The table below lists the ionisation energy, minimum direct gap and electron affinity of 20 films that contain aluminium, calculated with r2SCAN in VASP 6.6.1. Before these calculations, the structures had been relaxed with another method, PBEsol.

```
crystal           crystal structure                     film  ionisation energy (eV)  minimum direct gap (eV)  electron affinity (eV)
Al4GaP5(11-20)                  R3m                    7.7 Å                   5.964                      1.8                     4.3
NbAlO4(100)                    C2/m                    5.8 Å                   7.933                      4.3                     3.8
Al2In3P5(100)                 I-4m2                    4.0 Å                   5.632                      2.0                     3.6
AlInCu2O4(11-20)               R-3m                    4.6 Å                   4.534                      0.6                     4.0
Al3As2P(100)                  I-4m2                    4.0 Å                   5.948                      2.5                     3.7
AlH3(11-20)                    R-3c                    8.8 Å                   6.873                      3.2                     4.1
AlGa4P5(100)                  I-4m2                    7.7 Å                   5.689                      2.1                     4.2
AlP(110)                          –   12 Å, P at the surface                   6.020                      2.0                     4.5
AlHO2(010)                     Pnma                    4.3 Å                   8.867                      4.6                     4.3
Al2PN(11-20)                    R3m                    6.9 Å                   5.465                      1.8                     3.7
AlAgSeS(010)                     Cc                    4.1 Å                   6.343                      3.2                     3.4
AlSb(110)               zinc blende                   19.6 Å                   5.058                      1.5                     4.2
Al2GaAs3(100)                 I-4m2                    8.0 Å                   5.518                      1.9                     4.1
Al5SbAs4(11-20)                 R3m                    8.2 Å                   5.412                      1.5                     4.2
AlN(110)                          –  11 Å, Al at the surface                   5.800                      3.3                     2.7
AlIn2Sb2As(010)                Imm2                   13.3 Å                   4.807                      0.9                     3.9
Sc5AlN6(10-10)                 P31m                    5.4 Å                   3.125                      1.2                     1.9
Al2SbAs(110)                      –   9 Å, As at the surface                   5.238                      1.3                     4.2
Al5Sb2P3(100)                 I-4m2                    8.1 Å                   5.126                      1.2                     4.3
AlGaO3(11-20)                   R3c                    9.8 Å                   7.392                      2.9                     4.5
```

Of all crystals in the table, AlHO2(010) has the largest minimum direct gap (4.6 eV), and AlInCu2O4(11-20) has the smallest minimum direct gap (0.6 eV). Crystals with a larger minimum direct gap tend to have a higher ionisation energy as well. One exception is Al2In3P5(100), whose minimum direct gap of 2.0 eV is larger than the 1.8 eV of Al4GaP5(11-20), whilst its ionisation energy, 5.632 eV, is lower than 5.964 eV. On average, the minimum direct gap is 1.3 eV for the 5 crystals that contain antimony. For the remaining crystals it is 2.5 eV.